For 11 crystals that contain gallium we computed the minimum direct gaps with PBEsol in Quantum ESPRESSO 7.5, and the results are collected in the table. We did not relax the structures with the same method. They had been relaxed with PBE before these calculations. The mean atomic mass in the table is not a result of the calculations but follows directly from the formula.

```
crystal      structure  mean atomic mass (u)  minimum direct gap (eV)
YGaN2             R-3m                 46.66                    1.640
Ga2AsP           P-4m2                 61.34                    0.729
YGaBN3            P3m1                 35.24                    1.310
Ga3AlN4           P3m1                 36.52                    2.099
Al5Ga2As5P2        R3m                 50.78                    1.053
Ga8As7P             Pm                 69.58                    0.231
Sc2GaN3           Immm                 33.61                    1.654
YGa2N3            Cmcm                 45.06                    0.602
Ga5As2P3         I-4m2                 59.14                    0.855
GaInN2            P3m1                 53.14                    0.160
Al3Ga2Sb5        I-4m2                 82.92                    0.420
```

Ga3AlN4 has the largest minimum direct gap in the table, at 2.099 eV, and GaInN2 has the smallest minimum direct gap, at 0.160 eV. Crystals with a higher mean atomic mass tend to have a smaller minimum direct gap, though this is not a strict rule.

Compare Ga2AsP with GaInN2. Although Ga2AsP has a higher mean atomic mass (61.34 u versus 53.14 u), its minimum direct gap is larger (0.729 eV versus 0.160 eV). The mean minimum direct gap is 1.244 eV among the 6 crystals that contain nitrogen and 0.658 eV among the rest.